# Effective electron mass, density and mean nearest-neighbour distance in crystals that contain tin from calculations

I calculated the effective electron mass, density and mean nearest-neighbour distance of 14 crystals that contain tin with PBEsol. The program used was VASP. The results are collected in the table.

| crystal | electron mass (mₑ) | density (g/cm³) | mean nearest-neighbour distance (Å) |
|---|---|---|---|
| TiSnP2N6 (Imm2) | 0.8 | 3.89 | 1.71 |
| Si2SnCO8 (Imm2) | 0.3 | 4.40 | 1.58 |
| Mg2CdSnO4 (I4mm) | 0.3 | 5.64 | 2.18 |
| ZrHfTiSnO8 (C222) | 2.0 | 5.86 | 2.01 |
| ZrSiGeSnO8 (I-4) | 0.4 | 5.99 | 1.79 |
| SnSeO4 (Cmmm) | 0.4 | 6.03 | 2.05 |
| ZrSnO4 (Cmmm) | 0.4 | 6.05 | 2.08 |
| TiZnCdSnO6 (R3) | 0.4 | 6.30 | 1.98 |
| Tl4SnS4 (P-43m) | 0.4 | 6.88 | 2.75 |
| Zr2HfSnO8 (Amm2) | 0.5 | 7.53 | 2.05 |
| HfCd2SnO6 (Cm) | 0.3 | 7.58 | 2.06 |
| SrHf2SnO6 (P4/mmm) | 0.6 | 7.97 | 2.21 |
| ZrHf3Ni4Sn4 (P-43m) | 0.5 | 10.05 | 2.61 |
| Ti4Pt4Sn3Pb (P-43m) | 0.6 | 10.80 | 2.66 |

Of all crystals in the table, Tl4SnS4 has the largest mean nearest-neighbour distance, at 2.75 Å. Si2SnCO8 has the smallest mean nearest-neighbour distance, at 1.58 Å. When the mean nearest-neighbour distance is larger, the density is usually higher too. One exception can be seen when Mg2CdSnO4 is compared with TiZnCdSnO6. Mg2CdSnO4 has the larger mean nearest-neighbour distance, 2.18 Å against 1.98 Å. But its density is lower, 5.64 g/cm³ against 6.30 g/cm³.